# Table of minimum direct gaps for crystals that contain silicon

I ran GLLB-SC calculations in GPAW for 9 crystals that contain silicon, and the table gives the minimum direct gaps that came out of them. The crystal structures used here had already been relaxed with PBE. The mean atomic mass is given by the formula and does not depend on the calculations.

```
crystal	mean atomic mass (u)	minimum direct gap (eV)
HfPtSi (half-Heusler)	134	2.58
OsSi (P2_13)	109	0.73
MgSiAs2 (Pna2_1)	51	2.67
SiGe (Pmma)	50	0.85
HfSi2O6 (C222)	37	9.32
ZrSiO4 (I4_1/a)	31	7.47
Si3GeO8 (Immm)	24	5.93
SiO2 (P4_12_12)	20	9.76
SiO2 (rutile)	20	8.23
```

Crystals with a higher mean atomic mass mostly have a smaller minimum direct gap. Compare HfSi2O6 with Si3GeO8. Although HfSi2O6 has the higher mean atomic mass, 37 u against 24 u, its minimum direct gap of 9.32 eV is larger than that of Si3GeO8, 5.93 eV.